# Crystals of space group Fdd2 compared by volume per atom and band gap on the k-point mesh

For 9 crystals of space group Fdd2, the table gives volume per atom and band gap on the k-point mesh. Everything in it was computed with PBE+U in VASP 6.6.1. Gaps under 0.1 eV are given as zero. Mean atomic mass is just worked out from the formula, so it isn't a computed result like the other columns.

| crystal | volume per atom (Å³) | mean atomic mass (u) | gap on the k-point mesh (eV) |
|---|---|---|---|
| Ti2Co2O7 | 13.1 | 30 | 1.2 |
| Na2CoSi2O6 | 13.4 | 23 | 3.1 |
| SrVOF4 | 13.9 | 33 | 2.9 |
| FeAg2Si2O6 | 14.3 | 39 | 1.3 |
| Na2CoGe2O6 | 14.5 | 31 | 2.0 |
| BaMnOF4 | 14.7 | 41 | 1.5 |
| Na2CoSn2O6 | 16.8 | 40 | 0.8 |
| K3Fe2O4 | 16.8 | 33 | 1.9 |
| Li2Eu2Sn | 28.7 | 87 | 0.0 |

Crystals with a larger volume per atom mostly have a higher mean atomic mass as well, though not in every case. A case that breaks the pattern is Na2CoGe2O6. Its volume per atom is larger than that of SrVOF4 (14.5 Å³ vs. 13.9 Å³), and still its mean atomic mass is lower, 31 u against 33 u for SrVOF4. For Na2CoSi2O6 13.4 Å³, Na2CoGe2O6 14.5 Å³, Na2CoSn2O6 16.8 Å³, where only one element is replaced by the next one down its group, the volume per atom increases steadily. The largest volume per atom here belongs to Li2Eu2Sn, at 28.7 Å³. The smallest volume per atom belongs to Ti2Co2O7, at 13.1 Å³.